This table holds calculated volume per atom and density for 11 crystals of two elements. The method was PBE, run in VASP 6.6.1. One column is different: the mean atomic mass is taken from the formula, not from the calculations.

```
crystal    structure  volume per atom (Å³)  density (g/cm³)  mean atomic mass (u)
ZnOs2    cubic Laves                  16.1            15.37                 148.6
HfPd       CsCl type                  18.4            12.88                 142.5
Ta4Br          Im-3m                  20.8            12.84                 160.7
TiBr          P4/mmm                  17.6             6.02                  63.9
Ag2I3          Pm-3m                  37.2             5.32                 119.3
GaAs     zinc blende                  23.8             5.05                  72.3
Ca3C8         P6/mmm                   9.6             3.40                  19.7
NaSc7          Fm-3m                  25.2             2.78                  42.2
TiC2            Pmmm                  14.7             2.71                  24.0
Cs3Mg     Cu3Au type                  77.6             2.26                 105.8
BeH         P6_3/mmc                   6.2             1.35                   5.0
```

Of all the crystals here, ZnOs2 has the highest density: 15.37 g/cm³. At the other end sits BeH, with 1.35 g/cm³. On the whole, a crystal with a higher density also has a higher mean atomic mass. This is a tendency, not a law. Ca3C8 and Cs3Mg break the pattern. With 3.40 g/cm³ against 2.26 g/cm³, Ca3C8 has the higher density. Its mean atomic mass of 19.7 u is lower than the 105.8 u of Cs3Mg. Cs3Mg has the heavier atoms, yet it is the less dense of the two. The reason is space. Its volume per atom is 77.6 Å³, against 9.6 Å³ for Ca3C8. Density is mean atomic mass over volume per atom, so this settles it.